Here we look at 9 films with (111) faces. Their surface energy and mean nearest-neighbour distance were calculated with PET-OMat-S in UPET and are given in the table.

| crystal | crystal structure | film | surface energy (J/m²) | mean nearest-neighbour distance (Å) |
|---|---|---|---|---|
| NiCu3(111) | Cu3Au type | 6.1 Å | 1.618 | 2.5071 |
| LiZn(111) | Fd-3m | 10.7 Å | 0.653 | 2.6028 |
| Al3Cu(111) | Cu3Au type | 11.4 Å | 0.742 | 2.6972 |
| Cs2TaCl6(111) | Fm-3m | 18.4 Å | 0.047 | 2.7156 |
| HfRh3(111) | Cu3Au type | 6.7 Å | 1.988 | 2.7307 |
| ZrIr3(111) | Cu3Au type | 6.9 Å | 2.187 | 2.7505 |
| Au(111) | bcc | 8.4 Å | 0.873 | 2.7706 |
| Pd(111) | fcc | 6.7 Å | 1.280 | 2.7850 |
| CdPt3(111) | Cu3Au type | 11.5 Å | 1.129 | 2.8185 |

Of the crystals in the table, CdPt3(111) has the largest mean nearest-neighbour distance, at 2.8185 Å, and NiCu3(111) has the smallest mean nearest-neighbour distance, at 2.5071 Å. We see no clear link between the surface energy and the mean nearest-neighbour distance among these crystals.